**Computed elastic constant C13, elastic constant C11 and formation energy of crystals of three elements**

In this experiment 19 crystals of three elements were calculated with PBEsol in Quantum ESPRESSO, and their elastic constant C13, elastic constant C11 and formation energy are set out below. Unlike the other quantities, the mean atomic mass requires no calculation beyond the formula.

\begin{tabular}{lrrrr}
\hline
crystal & C13 (GPa) & C11 (GPa) & formation energy (eV/atom) & mean atomic mass (u) \\
\hline
Al2TeC (R3m) & 30.9 & 134.28 & 0.07 & 48 \\
In2BP3 (I-4m2) & 65.4 & 141.90 & 0.05 & 56 \\
NbCo2Cu (P4/mmm) & 144.3 & 279.79 & -0.01 & 69 \\
PdSiGe (I-4m2) & 90.8 & 136.69 & -0.02 & 69 \\
Al2TeC (P-4m2) & 65.1 & 154.75 & -0.02 & 48 \\
RbKH2 (P4/mmm) & -2.7 & 54.99 & -0.16 & 32 \\
In5As2P3 (I-4m2) & 48.8 & 108.45 & -0.20 & 82 \\
VSiGe (I4mm) & 85.7 & 250.80 & -0.35 & 51 \\
Pb3Te2Se (P-6m2) & 36.2 & 61.81 & -0.37 & 159 \\
Al2CS (I-42d) & 90.5 & 174.40 & -0.58 & 25 \\
MgCdTe2 (R3m) & 26.7 & 59.93 & -0.59 & 98 \\
SrAl2Te4 (I422) & 16.8 & 39.70 & -0.80 & 93 \\
Al2CO (I-42d) & 120.9 & 196.85 & -1.25 & 20 \\
CdCO3 (R-3c) & 78.7 & 186.68 & -1.41 & 34 \\
YScN2 (P4/mmm) & 90.6 & 372.83 & -1.90 & 40 \\
Cs3BrCl2 (P-6m2) & 9.8 & 17.75 & -1.96 & 92 \\
ZrZnO3 (R3c) & 117.2 & 288.82 & -2.62 & 41 \\
Sc2CdO4 (R3m) & 101.7 & 219.42 & -2.81 & 38 \\
Sr3Al2O6 (I4/mmm) & 63.3 & 208.15 & -3.00 & 38 \\
\hline
\end{tabular}

YScN2 shows the highest elastic constant C11 in the table (372.83 GPa), Cs3BrCl2 the lowest (17.75 GPa). On the whole, the elastic constant C13 is higher where the elastic constant C11 is higher.

An exception is Sr3Al2O6: its elastic constant C11 is higher than that of PdSiGe (208.15 GPa against 136.69 GPa), yet its elastic constant C13 is lower (63.3 GPa against 90.8 GPa). For Al2TeC (R3m) and PdSiGe the elastic constant C11 is nearly equal (134.28 GPa, 136.69 GPa), while the elastic constant C13 differs markedly (30.9 GPa, 90.8 GPa). Averaged over the 5 crystals that contain tellurium, the elastic constant C11 is 90.09 GPa, against 188.39 GPa for the others.